We take 12 crystals of three elements and compare their band gap, mean nearest-neighbour distance and effective electron mass, calculated with WC using SIESTA 5.4.2. No calculation is needed for the mean atomic mass, since the formula fixes it.

```
crystal,band gap (eV),mean nearest-neighbour distance (Å),electron mass (mₑ),mean atomic mass (u)
NiWO4 (P2/c),0.38,1.89,0.9,51.09
ZrSi5C6 (P3m1),0.89,1.92,0.7,25.31
CuScO2 (R-3m),2.29,1.90,0.7,35.12
SrTiO3 (cubic perovskite),1.80,2.11,0.5,36.70
MgPbS2 (R3m),1.21,2.57,0.5,73.91
CaSiO3 (cubic perovskite),3.67,1.94,0.5,23.23
TaNb3N4 (Pmm2),0.36,2.21,0.5,64.46
Al3InN4 (Pm-3m),1.98,2.14,0.4,31.47
Mg5SeS4 (Cm),2.85,2.48,0.2,32.87
Na2PdC2 (P-3m1),0.79,1.97,0.2,35.28
BeCd3O4 (I-42m),0.39,1.87,0.1,51.28
MgGeAs2 (I-42d),0.52,2.51,0.1,61.69
```

Crystals with a higher mean atomic mass tend to have a smaller band gap, though not in every case. Take MgPbS2 and NiWO4: the mean atomic mass is higher for MgPbS2 (73.91 u against 51.09 u), but the band gap is larger (1.21 eV against 0.38 eV). CuScO2 and ZrSi5C6 break the trend too: CuScO2 has the higher mean atomic mass, 35.12 u against 25.31 u, yet its band gap is larger, 2.29 eV against 0.89 eV. The band gap spans from TaNb3N4, at 0.36 eV, to CaSiO3, at 3.67 eV. Same mean atomic mass roughly, 35.12 u for CuScO2 and 35.28 u for Na2PdC2, but a clear gap in band gap, 2.29 eV against 0.79 eV.

Band gaps from WC are usually smaller than measured ones.